Table of gap between filled and empty levels and defect formation energy for point defects in crystals that contain germanium

The table lists the gap between filled and empty levels and defect formation energy of 10 point defects in crystals that contain germanium, calculated with PBE in Quantum ESPRESSO 7.5.

| crystal | crystal structure | defect | gap between filled and empty levels (eV) | defect formation energy (eV) |
|---|---|---|---|---|
| Si5GeN8 | Pm | Si vacancy (site 2 of 5), cell of 27 atoms | 0.00 | 11.20 |
| Si2GeN4 | R3m | Si vacancy (4-fold site), cell of 27 atoms | 0.00 | 9.34 |
| SrGe2 | CdI2 type | Sr interstitial, cell of 28 atoms | 0.00 | 3.07 |
| Si7Ge | R3m | Si vacancy (site 1 of 7), cell of 31 atoms | 0.00 | 2.41 |
| SiGe3 | P3m1 | Ge vacancy (site 2 of 6), cell of 31 atoms | 0.00 | 2.15 |
| Si14GeSn | P-42m | Ge-on-Si antisite (site 3 of 5), cell of 32 atoms | 0.34 | 0.02 |
| GeAsSe | – | Ge-on-As antisite, sheet, cell of 24 atoms | 0.38 | 0.98 |
| Si2Ge | Imm2 | Si-on-Ge antisite, cell of 30 atoms | 0.68 | -0.06 |
| Ga4GeO8 | C2/m | O interstitial, cell of 27 atoms | 1.46 | 2.23 |
| Si2GeO6 | C2 | O interstitial, cell of 37 atoms | 3.80 | 1.98 |

As a rule, a larger gap between filled and empty levels goes with a lower defect formation energy in this table. Compare the O interstitial in Ga4GeO8 and the Ge-on-Si antisite in Si14GeSn: the gap between filled and empty levels is 1.46 eV against 0.34 eV, the defect formation energy 2.23 eV against 0.02 eV, so the O interstitial in Ga4GeO8 combines a larger gap between filled and empty levels with a defect formation energy that is higher.

The tendency also fails for the O interstitial in Si2GeO6 and the Si-on-Ge antisite in Si2Ge. Although the gap between filled and empty levels of the O interstitial in Si2GeO6 is larger (3.80 eV against 0.68 eV), its defect formation energy is higher (1.98 eV against -0.06 eV for the Si-on-Ge antisite in Si2Ge). The Si vacancy in Si5GeN8 has the highest defect formation energy in the table (11.20 eV), and the Si-on-Ge antisite in Si2Ge has the lowest (-0.06 eV). Each defect is neutral, and its energy assumes that atoms are exchanged with the pure elements.